# Shear modulus and lattice parameter a of crystals with the fcc structure

This table holds calculated values of the shear modulus and lattice parameter a for 18 crystals with the fcc structure. The calculations were done in UPET at the PET-MAD-S 1.6 level.

| crystal | shear modulus (GPa) | a (Å) |
|---|---|---|
| Mg | 16 | 4.5084 |
| Hf | 28 | 4.4798 |
| Rh | 147 | 3.8031 |
| Pd | 39 | 3.9053 |
| Ir | 182 | 3.8525 |
| Ru | 153 | 3.7882 |
| Pt | 29 | 3.9507 |
| Ca | 11 | 5.5666 |
| Ga | 1 | 4.1465 |
| Al | 31 | 3.9941 |
| Sc | 20 | 4.6650 |
| Cu | 44 | 3.5791 |
| Fe | 150 | 3.3988 |
| Zr | 16 | 4.5549 |
| Lu | 14 | 4.8353 |
| Y | 18 | 5.1064 |
| Ti | 20 | 4.1394 |
| Li | 8 | 4.3777 |

Among these crystals, Ir has the highest shear modulus, at 182 GPa, and Ga the lowest shear modulus, at 1 GPa. Crystals with a larger lattice parameter a mostly have a lower shear modulus, although this is a tendency rather than a strict rule. Not every pair follows this. Although Y has a larger lattice parameter a than Ga (5.1064 Å against 4.1465 Å), its shear modulus is higher (18 GPa against 1 GPa). Although Pd and Ir share nearly the same lattice parameter a, 3.9053 Å and 3.8525 Å, they differ clearly in shear modulus, which is 39 GPa for Pd and 182 GPa for Ir.